**Table: band gap and volume per atom for crystals of space group P3m1**

This page gives calculated band gap and volume per atom for 19 crystals of space group P3m1. The calculations were done in Quantum ESPRESSO at the WC level. The mean atomic mass is simply derived from the formula, so it does not depend on the calculations.

```
crystal	mean atomic mass (u)	band gap (eV)	volume per atom (Å³)
AlBN2	16.5	4.04	8.241
ScAlP2	33.5	1.57	23.030
CaMg2AsP	38.9	1.22	22.081
SrMg2AsP	48.4	1.28	23.707
AlGa3SbP3	56.4	0.00	22.174
BaMg2AsP	58.4	1.02	25.584
AlGaSbAs	73.3	0.00	25.861
NbWSiC	79.2	0.00	13.105
TaNbMo2C2	81.6	0.00	13.025
Ga2SbAs	84.0	0.00	25.585
MgZnTe2	86.2	1.24	30.606
Al2InSb3	89.0	0.66	30.924
Ta2Nb2CN	95.6	0.00	13.580
ZrWSi	101.0	0.00	17.861
In2Cu2Au	110.7	0.00	17.489
NiIrRu2	113.3	0.00	12.993
HgZnTe2	130.3	0.00	31.349
CuAuSnBi	147.1	0.00	21.805
CuAuBiSb	147.8	0.00	22.029
```

We see no clear connection between the band gap and the volume per atom here. Here is a series where one element moves down its group: CaMg2AsP 22.081 Å³, SrMg2AsP 23.707 Å³, BaMg2AsP 25.584 Å³. The volume per atom rises at every step. Keep in mind that WC tends to give band gaps smaller than the measured values.